The following table summarises the volume per atom and formation energy obtained so far for 17 crystals that contain molybdenum. Every value comes from a calculation with PBEsol, run in GPAW 26.7.0.

```
crystal                    volume per atom (Å³)  formation energy (eV/atom)
VMo2N3 (P6_3/mmc)                          9.34                       -0.83
Ti3Nb2MoN6 (P4/mmm)                        9.83                       -1.39
Nb2MoN3 (P-3m1)                           10.25                       -0.88
FeMoP (Pnma)                              11.86                       -0.72
Mo2C (Pbcn)                               12.18                       -0.21
WMoC (P2_1/c)                             12.24                       -0.16
SrMoO3 (cubic perovskite)                 12.32                       -2.50
WMoSi4 (P2_1/m)                           13.37                       -0.52
IrWMoO9 (P4mm)                            13.41                       -1.53
NbW2MoSi6Ge2 (Pm)                         14.01                       -0.42
MoSiGe (Fdd2)                             14.07                       -0.31
NiMoSi (half-Heusler)                     14.20                       -0.01
VAl2Mo5 (P-4m2)                           14.67                       -0.25
TiMo7 (Im-3m)                             15.26                       -0.09
WMo3 (P2/m)                               15.41                        0.00
AlMo (P3m1)                               15.44                        0.06
IrMo2 (fluorite)                          17.64                        0.62
```

In most cases, the crystals whose formation energy is higher are also those whose volume per atom is larger. This tendency does not hold everywhere. VMo2N3 has a higher formation energy than SrMoO3 (-0.83 eV/atom against -2.50 eV/atom), yet its volume per atom of 9.34 Å³ is smaller than the 12.32 Å³ of SrMoO3.

The comparison of FeMoP with IrWMoO9 also runs against the trend, since FeMoP reaches a higher formation energy (-0.72 eV/atom versus -1.53 eV/atom) but its volume per atom (11.86 Å³) is smaller than that of IrWMoO9 (13.41 Å³). The mean volume per atom of the 3 crystals that contain nitrogen is 9.81 Å³. The crystals that remain have a mean volume per atom of 14.01 Å³.